# Calculated mean nearest-neighbour distance and surface energy of films with (10-10) faces

In a series of UPET 0.3.1 calculations with PET-OMAD-S, the mean nearest-neighbour distance and surface energy were determined for 9 films with (10-10) faces, and the table summarizes the outcome.

\begin{tabular}{lrrrr}
\hline
crystal & crystal structure & film & mean nearest-neighbour distance (Å) & surface energy (J/m²) \\
\hline
Zr3HfNb2C3N3(10-10) & P31m & 14.3 Å & 2.172 & 3.0 \\
BN(10-10) & wurtzite & 8.8 Å & 1.496 & 2.3 \\
Pt2Si(10-10) & P-62m & 22.5 Å & 2.405 & 1.7 \\
Al3Cu(10-10) & P-3m1 & 7.2 Å & 2.541 & 0.8 \\
InP(10-10) & wurtzite & 14.2 Å & 2.517 & 0.6 \\
CoS(10-10) & NiAs type & 14.3 Å & 2.232 & 0.6 \\
ZnS(10-10) & P6\_3mc & 6.7 Å & 2.231 & 0.6 \\
Sr5Mg(10-10) & R32 & 6.0 Å & 3.543 & 0.3 \\
HgSe(10-10) & wurtzite & 15.1 Å & 2.613 & 0.2 \\
\hline
\end{tabular}

The mean nearest-neighbour distance of Sr5Mg(10-10), 3.543 Å, is the largest in the set, whereas that of BN(10-10), 1.496 Å, is the smallest. Crystals with a larger mean nearest-neighbour distance tend to have a lower surface energy, although the trend is not strict. An exception to the trend appears when Pt2Si(10-10) is compared with ZnS(10-10). The mean nearest-neighbour distance of Pt2Si(10-10), 2.405 Å, is larger than that of ZnS(10-10), 2.231 Å, and still its surface energy is higher, 1.7 J/m² against 0.6 J/m².